### Calculated mean nearest-neighbour distance and density for crystals that contain boron

The table below lists the mean nearest-neighbour distance and density of 20 crystals that contain boron, all calculated with PBEsol in GPAW.

```
crystal,structure,mean nearest-neighbour distance (Å),density (g/cm³)
ZrRuB,P-62m,2.40,8.7
LuMg2B6,Cmmm,2.02,5.3
ScB2,P6/mmm,2.04,3.8
MnFe2PtB2,Cmm2,2.17,10.9
LuRu3B2,P6/mmm,2.30,10.9
BaPt2B2,I4/mmm,2.41,10.6
InBSF4,F-43m,1.84,4.5
HgGeB2C,Pmn2_1,1.94,7.0
ZnB12C2,R-3m,1.67,3.2
Al2CuB6,C2/m,1.93,4.0
BaZrB2O6,R-3,1.59,4.4
B2CS,R3m,1.68,3.1
BSbAsP,R3m,2.14,4.9
InAgB2C2,P-3m1,2.00,6.8
Al2B4P5N,C222,1.91,2.9
MnFe3B4,Pm,1.96,7.0
NaBH4,P4_2/nmc,1.42,1.2
AlGa2BAs4,P3m1,2.32,4.8
Lu2Co5RuB4,Cmmm,2.19,10.2
Ga3B3Sb4As2,Cm,2.28,5.8
```

For MnFe2PtB2 and BSbAsP the mean nearest-neighbour distance is practically the same (2.17 Å and 2.14 Å), whereas the density comes out at 10.9 g/cm³ and 4.9 g/cm³ respectively. As a rough rule in this table, the density is higher for crystals whose mean nearest-neighbour distance is larger, although not every pair follows it. The trend breaks for AlGa2BAs4 relative to HgGeB2C, where a larger mean nearest-neighbour distance (2.32 Å rather than 1.94 Å) comes with a density that is lower, namely 4.8 g/cm³ rather than 7.0 g/cm³. Splitting the table, the 3 crystals that contain ruthenium come to a mean density of 9.9 g/cm³, and the others to 5.3 g/cm³.